Crystals that contain fluorine: density, Young's modulus and elastic constant C44

For 14 crystals that contain fluorine we give the density, Young's modulus and elastic constant C44. All values were computed with PET-OMAD-S using UPET 0.3.1.

| crystal | structure | density (g/cm³) | Young's modulus (GPa) | C44 (GPa) |
|---|---|---|---|---|
| GaF3 | R-3c | 4.442 | 94.7 | 62.48 |
| AlF3 | ReO3 type | 2.955 | 187.4 | 50.71 |
| BaCuSF | P4/nmm | 5.699 | 79.9 | 37.13 |
| SrF2 | fluorite | 4.372 | 91.8 | 32.60 |
| CsCaF3 | cubic perovskite | 4.218 | 75.4 | 24.51 |
| SnSF2 | P4/mmm | 3.750 | 88.4 | 21.51 |
| BaClF | P4/nmm | 4.679 | 49.9 | 19.11 |
| ScF3 | ReO3 type | 2.600 | 109.5 | 18.08 |
| BaGeF6 | R-3m | 4.873 | 64.9 | 17.93 |
| Co2PF | R-3m | 6.991 | 100.8 | 11.07 |
| CsF | rock salt | 4.800 | 29.1 | 8.42 |
| BiF3 | ReO3 type | 4.776 | 60.0 | 5.95 |
| NaPF6 | Fm-3m | 2.290 | 24.9 | 4.30 |
| AgHF2 | R-3m | 4.416 | 11.2 | 4.14 |

The extremes of elastic constant C44 are GaF3 with 62.48 GPa and AgHF2 with 4.14 GPa. Crystals with a higher Young's modulus mostly have a higher elastic constant C44 as well. Compare ScF3 with BaCuSF: the Young's modulus is 109.5 GPa and 79.9 GPa respectively, so ScF3 has the higher Young's modulus, yet its elastic constant C44 is lower (18.08 GPa against 37.13 GPa).